Computed density of states near the Fermi level and change in volume per atom for a set of point defects in crystals that contain tantalum

The table lists the density of states near the Fermi level and change in volume per atom of 7 point defects in crystals that contain tantalum. All values were calculated with GFN1-xTB in tblite 0.8.0.

| crystal | crystal structure | defect | DOS within 0.4 eV of the Fermi level (states/eV per atom) | change in volume (%) |
|---|---|---|---|---|
| TaMo3S8 | P-6m2 | P-doped, cell of 36 atoms | 0.36 | -1.0 |
| TaW3S8 | P-6m2 | 4.17% Sb | 0.34 | -1.3 |
| TaSi3C4 | P3m1 | Nb-doped, cell of 32 atoms | 0.33 | 0.0 |
| TaMo3Se2S6 | Pm | 8.33% As | 0.31 | -2.7 |
| TaW2MoS8 | P-6m2 | N-doped, cell of 36 atoms | 0.23 | -0.7 |
| TaMo3Se3S5 | Pm | 10% Cl | 0.19 | 0.5 |
| TaWMo2Se8 | Pmm2 | I-doped, cell of 24 atoms | 0.18 | 1.7 |

In most cases, a larger change in volume per atom goes with a lower density of states near the Fermi level. A counterexample is found in P-doped TaMo3S8 and TaMo3Se2S6 with 8.33% As. With -1.0 % against -2.7 %, P-doped TaMo3S8 has the larger change in volume per atom. With 0.36 states/eV per atom against 0.31 states/eV per atom, its density of states near the Fermi level is still higher than that of TaMo3Se2S6 with 8.33% As. At 1.7 %, the change in volume per atom of I-doped TaWMo2Se8 is the largest in the set. At -2.7 %, that of TaMo3Se2S6 with 8.33% As is the smallest.